# Density of states near the Fermi level and layer spacing of sheets that contain silicon

Below are calculated values of density of states near the Fermi level and layer spacing for 8 sheets that contain silicon. The calculations used PBE+D3(BJ) in VASP.

| crystal | form | DOS within 0.2 eV of the Fermi level (states/eV per atom) | layer spacing (Å) |
|---|---|---|---|
| BeSiCS | turned 180°, S over S | 0.09 | 6.074 |
| ZnSiGe2Te2 | 2 layers | 0.28 | 10.956 |
| ZnSiCS | 2 layers | 0.24 | 5.910 |
| Ta2SiS2 | 2 layers | 0.35 | 8.579 |
| ZnSiS3 | 2 layers | 0.24 | 8.938 |
| SiTe2 | parallel, Te over a deeper Te | 0.47 | 6.596 |
| BeSiTeC | 3 layers | 0.18 | 6.277 |
| AgSiF6 | 2 layers | 0.66 | 4.030 |

In this set, the layer spacing does not follow the density of states near the Fermi level in any clear way. The density of states near the Fermi level ranges from 0.09 states/eV per atom for BeSiCS to 0.66 states/eV per atom for AgSiF6. The 3 crystals that contain carbon have a mean density of states near the Fermi level of 0.17 states/eV per atom. The others have a mean of 0.40 states/eV per atom.